For 13 crystals that contain indium I have computed the effective electron mass, density and mean nearest-neighbour distance with PBEsol, using VASP. The results are collected in the table below.

```
crystal        structure  electron mass (mₑ)  density (g/cm³)  mean nearest-neighbour distance (Å)
Sc3In2BN6           P3m1                0.35            5.947                                2.178
AlIn2P3               Cm                0.11            4.100                                2.439
Mg3GaInO6            R3m                0.29            4.520                                1.973
YSc3InN5             R3m                0.36            5.620                                2.276
AlGaIn2O6            R-3                0.23            6.659                                1.959
K3InF6             Fm-3m                0.58            3.081                                2.341
In2CdSe4            Aem2                0.09            5.533                                2.591
LaV2InO8           I-4m2                1.58            4.919                                1.814
Sc2Al3GaIn2N8       C2/m                0.36            5.910                                2.118
In2O3               Ia-3                0.17            7.008                                2.145
AlIn2N3             C2/c                0.14            7.342                                2.140
AlGa3InAs3P2          Cm                0.06            4.673                                2.409
Y2In5N7             R-3m                0.12            7.725                                2.353
```

Of the crystals in the table, Y2In5N7 has the highest density, 7.725 g/cm³, and K3InF6 the lowest, 3.081 g/cm³. I can see no clear relation between density and mean nearest-neighbour distance in this table. The 5 crystals that contain nitrogen have a mean density of 6.509 g/cm³, the others one of 5.062 g/cm³.